We calculated the volume per atom and net spin moment per atom of 9 crystals of three elements with r2SCAN, using the unnamed code, and collected the results in the table below. Unlike the other columns, the mean atomic mass needs no calculation. The formula gives it.

| crystal | structure | volume per atom (Å³) | mean atomic mass (u) | net moment per atom (μB) |
|---|---|---|---|---|
| MgCuO3 | R-3 | 9.71 | 27 | 0.200 |
| Mn3PO7 | R3m | 11.57 | 28 | 1.091 |
| Cr2FeO4 | spinel | 10.39 | 32 | 0.286 |
| Ga2CoO4 | spinel | 10.36 | 37 | 0.429 |
| Co2RuO4 | Imma | 10.00 | 40 | 0.377 |
| Ti2Al5Ag | Amm2 | 15.82 | 42 | 0.087 |
| Mn3Ge2Sn | P6/mmm | 16.17 | 71 | 1.118 |
| Nb4VSe8 | P6_3/mmc | 20.77 | 81 | 0.139 |
| CsVI3 | P6_3/mmc | 40.59 | 113 | 0.600 |

There is a clear tendency here. Where the volume per atom is larger, the mean atomic mass is usually higher too. Compare Mn3PO7 and Co2RuO4. The volume per atom is 11.57 Å³ for Mn3PO7 and 10.00 Å³ for Co2RuO4, so Mn3PO7 has the larger volume per atom. Still, its mean atomic mass of 28 u is lower than the 40 u of Co2RuO4.